**Surface energy and mean nearest-neighbour distance across films with (100) faces that contain oxygen**

This table gives calculated surface energy and mean nearest-neighbour distance for 14 films with (100) faces that contain oxygen. The calculations used PET-OMAD-S and were run in UPET 0.3.1.

```
crystal,crystal structure,film,surface energy (J/m²),mean nearest-neighbour distance (Å)
CuSnO2(100),P4/nmm,7.7 Å,0.495,2.0062
TaVO5(100),Pmn2_1,3.8 Å,0.522,1.7635
ZnO(100),P4_2/mnm,8.4 Å,0.652,1.8879
TiGeO4(100),Cmmm,16.2 Å,0.703,1.8688
LaAlO3(100),I4/mcm,5.4 Å,0.872,1.9550
Ba2ZrO4(100),I4/mmm,8.3 Å,0.877,2.2177
LaInO3(100),Pnma,11.9 Å,0.880,2.1868
Mg5ZnO6(100),C2/m,12.7 Å,0.940,2.1012
TiWO4(100),Cmmm,13.4 Å,1.106,1.9111
SrHfO3(100),I4/mcm,5.8 Å,1.145,2.0735
ZrO2(100),P4_2/nmc,10.8 Å,1.188,2.0257
NbWO4(100),Cmmm,7.0 Å,1.560,1.9319
MoSiO4(100),Cmmm,12.7 Å,1.595,1.8048
Li2VO2F(100),C2/m,8.8 Å,1.876,1.9052
```

Knowing the surface energy of a crystal in this table says little about its mean nearest-neighbour distance. Of all entries, Ba2ZrO4(100) has the largest mean nearest-neighbour distance (2.2177 Å) and TaVO5(100) the smallest mean nearest-neighbour distance (1.7635 Å).